Listed here are 17 films that contain nickel together with their work function and density of states near the Fermi level, each obtained from a PBEsol calculation in GPAW.

```
crystal            crystal structure                     film  work function (eV)  DOS within 0.2 eV of the Fermi level (states/eV per atom)
Zr2InNi2(100)                 P4/mbm                    3.6 Å                3.69                                                       1.18
FeCoNi(100)                     I4mm                    3.7 Å                4.45                                                       1.18
Fe2Co5Ni2Si(110)              P4/mmm                    6.9 Å                4.80                                                       1.10
Al2CoNiCu2(10-10)                  –   7 Å, Co at the surface                4.89                                                       0.83
Al3CoNi2(010)                 P2_1/m                    4.0 Å                4.83                                                       0.82
YNi2Si2(100)                  I4/mmm                    3.9 Å                4.33                                                       0.70
HfNi4W(100)                     C2/m                   11.7 Å                4.99                                                       0.69
Ni4SiGe(100)                  Pmn2_1                    7.5 Å                5.02                                                       0.66
Zr2HfAl3Ni3(010)                Amm2                   11.8 Å                3.77                                                       0.64
NiGe(11-20)                     R-3m                    7.0 Å                4.69                                                       0.64
NiRuGe2(110)                  P4/mmm                    6.4 Å                4.66                                                       0.62
VNi2SiGe2(110)                     –    8 Å, V at the surface                4.44                                                       0.60
TiAl2Ni2(0001)                     –  10 Å, Ti at the surface                2.63                                                       0.58
NiPtSi(110)             half-Heusler                    3.9 Å                5.22                                                       0.55
Al2Ni3Sn(110)                      –  12 Å, Sn at the surface                4.27                                                       0.50
Al3Ni(010)                      C2/m                    6.9 Å                4.23                                                       0.48
Al5Ni2(100)                     C2/m                    8.9 Å                4.05                                                       0.35
```

NiPtSi(110) shows the largest work function in the table (5.22 eV), while the smallest belongs to TiAl2Ni2(0001) (2.63 eV). The work function does not follow the density of states near the Fermi level in any clear way here.